Crystals of space group P4mm compared by lattice parameter a and band gap

The table below lists the lattice parameter a and band gap of 10 crystals of space group P4mm, calculated with SCAN in GPAW 26.7.0.

| crystal | a (Å) | band gap (eV) |
|---|---|---|
| Ti2CuAg | 3.175 | 0.000 |
| Ti2CuPt | 3.199 | 0.000 |
| Ti2CuAu | 3.219 | 0.000 |
| CsNbO3 | 3.820 | 2.179 |
| PbTiO3 | 3.852 | 2.149 |
| SrTiO3 | 3.909 | 2.314 |
| KNbO3 | 3.962 | 2.119 |
| BaTiO3 | 3.976 | 2.247 |
| YMg2AsC | 4.218 | 0.000 |
| CaZrIn3Sn3 | 4.502 | 0.000 |

There is no evident trend linking band gap to lattice parameter a in the data below. Of the crystals in the table, 5 contain oxygen. Their mean band gap is 2.202 eV, compared with 0.000 eV for the remainder.